Calculated density, Debye temperature, longitudinal speed of sound and elastic constant C12 are given for 10 crystals of space group I4/mmm that contain aluminium. The calculations used PBEsol and were run in the unnamed code.

\begin{tabular}{lrrrr}
\hline
crystal & density (g/cm³) & elastic Debye temperature (K) & longitudinal speed of sound (km/s) & C12 (GPa) \\
\hline
Al & 2.76 & 447.5 & 6.71 & 55.51 \\
TaAl3 & 6.98 & 521.0 & 6.39 & 102.57 \\
TiAl3 & 3.44 & 679.9 & 8.26 & 89.21 \\
YAl4N5 & 4.48 & 902.7 & 9.66 & 48.73 \\
Cr2Al & 5.94 & 600.9 & 7.54 & 129.34 \\
Al3Ru4Mo & 8.93 & 509.4 & 6.73 & 160.66 \\
Al4Co2AgRu & 7.07 & 518.8 & 6.56 & 105.30 \\
Sr2AlO4 & 5.00 & 497.4 & 6.38 & 60.52 \\
NbAl5Pt2 & 8.45 & 378.0 & 5.27 & 85.46 \\
Al4Co2RhRu & 7.29 & 598.8 & 7.16 & 105.13 \\
\hline
\end{tabular}

Of the crystals listed, YAl4N5 has the highest longitudinal speed of sound, at 9.66 km/s, and NbAl5Pt2 the lowest, at 5.27 km/s. A higher Debye temperature mostly goes with a higher longitudinal speed of sound in this set. The tendency does not hold for TaAl3 compared with Al. With a higher Debye temperature (521.0 K, against 447.5 K for Al), TaAl3 has a lower longitudinal speed of sound, 6.39 km/s against 6.71 km/s.